**Calculated distance to the site's neighbours, change in volume per atom and substitution energy of lead-doped crystals**

The table below lists the distance to the site's neighbours, change in volume per atom and substitution energy of 9 lead-doped crystals, all calculated with PET-OMat-S+D3(BJ) in UPET 0.3.1.

| crystal | crystal structure | defect | mean distance to neighbours (Å) | change in volume (%) | substitution energy (eV) |
|---|---|---|---|---|---|
| Sb2Te3 | R-3m | Pb-doped, −1% biaxial strain in the (0001) plane, cell of 35 atoms | 3.164 | 0.203 | -0.447 |
| SbBr3 | R-3 | Pb-doped, cell of 32 atoms | 3.011 | 1.808 | -0.420 |
| In3AgP2Te2 | P-4m2 | Pb-doped, cell of 32 atoms | 2.842 | 1.241 | 1.121 |
| GaInSe2 | P3m1 | Pb-doped, cell of 32 atoms | 2.817 | 2.024 | 1.144 |
| GaInS2 | P6_3mc | Pb-doped, cell of 32 atoms | 2.653 | 0.831 | 1.226 |
| GaInAsP | P3m1 | Pb-doped, cell of 36 atoms | 2.651 | 0.920 | 1.279 |
| Na3CaYSe4 | P-43m | Pb-doped, cell of 36 atoms | 3.013 | 2.864 | 3.800 |
| YAl2N3 | P-3m1 | Pb-doped, cell of 24 atoms | 2.263 | 5.503 | 6.001 |
| LiAlO2 | R-3m | Pb-doped, −0.75% biaxial strain in the (0001) plane, cell of 28 atoms | 2.197 | 2.980 | 10.216 |

Of the crystals listed, Pb-doped LiAlO2 has the highest substitution energy, 10.216 eV, and Pb-doped Sb2Te3 the lowest, -0.447 eV. If the crystals are compared in pairs, the one with the larger distance to the site's neighbours mostly has the lower substitution energy. Pb-doped Na3CaYSe4 and Pb-doped GaInSe2 show that the rule can fail. The distance to the site's neighbours is larger for Pb-doped Na3CaYSe4 (3.013 Å) than for Pb-doped GaInSe2 (2.817 Å), whereas the substitution energy is higher for Pb-doped Na3CaYSe4 (3.800 eV) than for Pb-doped GaInSe2 (1.144 eV).

All defects are taken to be neutral. Their energies are given for atoms exchanged with the pure elements.